## Notes on crystals that contain zirconium: shear modulus, elastic constant C12 and elastic constant C13

This table gives the shear modulus, elastic constant C12 and elastic constant C13 of 12 crystals that contain zirconium. The values are results of calculations with PBE+D3(BJ) in the unnamed code. A caution is in order. Calculations like these do not establish that each crystal can be made, and some exist only on paper.

```
crystal             shear modulus (GPa)  C12 (GPa)  C13 (GPa)
ZrHf2Te3Se3 (P3m1)                23.58         15      11.41
ZrHf3P4I4 (P3m1)                  24.31         21       7.66
ZrHf2Se6 (P-3m1)                  26.66         22       8.81
ZrSeS (P-3m1)                     26.31         22       9.96
ZrHf3Se8 (P-3m1)                  26.94         23       8.88
Zr2Se3S (P3m1)                    26.38         23       9.84
Zr3PtSe8 (P-3m1)                  21.82         24      17.03
Zr2Te3Se (P3m1)                   13.95         32      16.86
Zr4Te3Se3S2 (P3m1)                15.96         39      19.93
ZrPt3Se8 (P-3m1)                  24.44         45      32.73
Zr2Se3S (P-3m1)                   16.56         48      15.05
Ba2ZrHfO6 (P4/mmm)                99.16        110      79.40
```

On the whole, the elastic constant C13 is higher where the elastic constant C12 is higher. This is a tendency, not a law. Not every pair follows this. ZrHf3Se8 has an elastic constant C12 of 23 GPa, and ZrHf2Te3Se3 one of 15 GPa. The elastic constant C13 of ZrHf3Se8 is lower, however, at 8.88 GPa compared with 11.41 GPa.

Another exception appears when Zr2Se3S (P-3m1) is compared with Zr3PtSe8. Zr2Se3S (P-3m1) has a higher elastic constant C12 (48 GPa against 24 GPa). Its elastic constant C13 is still lower (15.05 GPa against 17.03 GPa). Among these crystals, the elastic constant C12 of Ba2ZrHfO6 is highest, namely 110 GPa. That of ZrHf2Te3Se3 is lowest, namely 15 GPa.